### Surface energy and mean nearest-neighbour distance in films that contain strontium

The values in the following table are the surface energy and mean nearest-neighbour distance of 14 films that contain strontium. I obtained them from PBEsol calculations carried out in GPAW.

```json
[
  {"crystal": "Sr2Li2TeC(100)", "crystal structure": "Pmn2_1", "film": "4.1 Å", "surface energy (J/m²)": 0.446, "mean nearest-neighbour distance (Å)": 2.4112},
  {"crystal": "SrIn3(0001)", "crystal structure": "P6_3/mmc", "film": "10.0 Å", "surface energy (J/m²)": 0.631, "mean nearest-neighbour distance (Å)": 3.1904},
  {"crystal": "SrTe(110)", "crystal structure": "rock salt", "film": "18.7 Å", "surface energy (J/m²)": 0.641, "mean nearest-neighbour distance (Å)": 3.2555},
  {"crystal": "SrSi2(110)", "crystal structure": "I4_1/amd", "film": "14.0 Å", "surface energy (J/m²)": 0.789, "mean nearest-neighbour distance (Å)": 2.5964},
  {"crystal": "BaSrZnAs2(11-20)", "crystal structure": "P3m1", "film": "6.6 Å", "surface energy (J/m²)": 0.465, "mean nearest-neighbour distance (Å)": 2.7247},
  {"crystal": "SrPd2As2(100)", "crystal structure": "I4/mmm", "film": "8.7 Å", "surface energy (J/m²)": 0.878, "mean nearest-neighbour distance (Å)": 2.6020},
  {"crystal": "SrGe2(11-20)", "crystal structure": "CdI2 type", "film": "8.2 Å", "surface energy (J/m²)": 0.708, "mean nearest-neighbour distance (Å)": 2.7602},
  {"crystal": "SrGaCu2(11-20)", "crystal structure": "R-3m", "film": "8.5 Å", "surface energy (J/m²)": 1.075, "mean nearest-neighbour distance (Å)": 2.5773},
  {"crystal": "BaSrAlGa3(11-20)", "crystal structure": "P3m1", "film": "8.8 Å", "surface energy (J/m²)": 0.913, "mean nearest-neighbour distance (Å)": 2.8103},
  {"crystal": "SrCa2F6(100)", "crystal structure": "I4/mmm", "film": "7.8 Å", "surface energy (J/m²)": 0.588, "mean nearest-neighbour distance (Å)": 2.3066},
  {"crystal": "SrCaSi(010)", "crystal structure": "Pnma", "film": "7.3 Å", "surface energy (J/m²)": 0.832, "mean nearest-neighbour distance (Å)": 2.9475},
  {"crystal": "Sr2PdO3(001)", "crystal structure": "Immm", "film": "6.4 Å", "surface energy (J/m²)": 0.686, "mean nearest-neighbour distance (Å)": 2.1997},
  {"crystal": "Sr4BiSb(100)", "crystal structure": "I4mm", "film": "7.5 Å", "surface energy (J/m²)": 0.543, "mean nearest-neighbour distance (Å)": 3.3742},
  {"crystal": "SrMn2As2(11-20)", "crystal structure": "P-3m1", "film": "5.9 Å", "surface energy (J/m²)": 0.851, "mean nearest-neighbour distance (Å)": 2.4950}
]
```

In this table the surface energy and the mean nearest-neighbour distance show no clear relation.